For 11 crystals of three elements, the effective hole mass, minimum optical phonon frequency and density were calculated with PBEsol in Quantum ESPRESSO 7.5 and are given below.

| crystal | structure | hole mass (mₑ) | min. optical phonon at Γ (cm⁻¹) | density (g/cm³) |
|---|---|---|---|---|
| Ca2ZrO4 | I4/mmm | 1.4 | -140 | 3.932 |
| Be5CdSe6 | P3m1 | 0.5 | 34 | 4.716 |
| Li3AlH6 | R-3 | 1.0 | 186 | 1.045 |
| Cs2PtCl6 | Fm-3m | 3.3 | 49 | 4.239 |
| ScTaO4 | Cmmm | 2.1 | 55 | 6.807 |
| Si3CO8 | Cmmm | 1.4 | -657 | 4.131 |
| AlPO4 | I-4 | 3.9 | 120 | 2.179 |
| SrCu2O2 | I4_1/amd | 0.7 | 51 | 5.737 |
| Mg4ZnO5 | I4/mmm | 0.8 | 130 | 4.269 |
| CsBaH3 | cubic perovskite | 0.7 | -267 | 3.374 |
| Si3PbC4 | P3m1 | 0.6 | 86 | 5.844 |

The minimum optical phonon frequency does not follow the effective hole mass in any clear way. The minimum optical phonon frequency ranges from -657 cm⁻¹ for Si3CO8 to 186 cm⁻¹ for Li3AlH6. The table reports imaginary phonon frequencies as negative values. Any such value means that the structure is not stable in this form.